**Change in volume per atom and maximum gap near the Fermi level of point defects in crystals that contain oxygen**

Table lists 12 point defects in crystals that contain oxygen with change in volume per atom and maximum gap near the Fermi level, calculated with PBEsol in VASP.

| crystal | crystal structure | defect | change in volume (%) | max. gap near the Fermi level (eV) |
|---|---|---|---|---|
| MgZn3O4 | P3m1 | 8.33% In | 2.59 | 0.763 |
| MgZnCd2O4 | P3m1 | Li-doped, cell of 32 atoms | -0.59 | 0.552 |
| Mg2SiO4 | spinel | Al-doped, cell of 28 atoms | 1.99 | 4.773 |
| Ga2O3 | C2/m | 12.5% Sn | 5.25 | 1.297 |
| CsClO3 | R3m | S-doped, cell of 35 atoms | 0.22 | 3.339 |
| YTaO4 | C2/c | Nb-doped, cell of 24 atoms | -0.06 | 3.695 |
| Mg2TiGeO6 | R3 | Hf-doped, cell of 40 atoms | 1.40 | 3.335 |
| MgZnO2 | Pm | F-doped, cell of 24 atoms | 3.51 | 1.815 |
| HfO2 | P2_1/c | 25% Zr | 0.78 | 3.809 |
| MgZn2O3 | Cm | 12.5% Ga | 1.08 | 1.193 |
| YAgO2 | P6_3/mmc | N-doped, cell of 32 atoms | 0.29 | 2.237 |
| WO3 | P4/ncc | 12.5% In | 5.81 | 0.593 |

Of all entries, WO3 with 12.5% In has the largest change in volume per atom and Li-doped MgZnCd2O4 the smallest (5.81 % and -0.59 %). Maximum gap near the Fermi level and change in volume per atom show no consistent trend here.